### Table of gap between filled and empty levels and maximum atomic spin moment for point defects in crystals that contain oxygen

Here the calculated gap between filled and empty levels and maximum atomic spin moment are shown for 12 point defects in crystals that contain oxygen. The values come from r2SCAN calculations carried out in VASP. Before these calculations, the structures had been relaxed with a different method, PBEsol.

| crystal | crystal structure | defect | gap between filled and empty levels (eV) | max. spin moment of an atom (μB) |
|---|---|---|---|---|
| Na2TaNbO6 | R3 | Zr-doped, cell of 40 atoms | 0.032 | 0.106 |
| K2SnO3 | Pnma | K vacancy, cell of 23 atoms | 0.000 | 0.291 |
| La3Al3N2O6 | Cm | Al vacancy (3-fold site), cell of 27 atoms | 0.346 | 0.304 |
| MgAl2O4 | R3m | Si-doped, cell of 28 atoms | 1.014 | 0.313 |
| ZnO | P4_2/mnm | N-doped, cell of 32 atoms | 0.148 | 0.362 |
| ScAlCdO4 | R3m | Cd vacancy, cell of 27 atoms | 0.101 | 0.429 |
| TiSiO4 | P2 | Nb-doped, cell of 36 atoms | 0.438 | 0.506 |
| ZrTiSi2O8 | Pm | 12.5% N | 1.511 | 0.578 |
| MoPO5 | P4/n | Ge-doped, cell of 28 atoms | 0.000 | 0.656 |
| Cd2Sb2O7 | Fd-3m | Sb vacancy, cell of 43 atoms | 0.000 | 0.762 |
| Si3SnO8 | C2 | Si vacancy (site 2 of 2), cell of 23 atoms | 1.145 | 0.804 |
| MgMnO3 | R-3 | Mn interstitial, cell of 41 atoms | 0.251 | 3.353 |

Looking at the maximum atomic spin moment column, the Mn interstitial in MgMnO3 comes out on top with 3.353 μB and Zr-doped Na2TaNbO6 at the bottom with 0.106 μB. There is no clear connection here between the gap between filled and empty levels and the maximum atomic spin moment.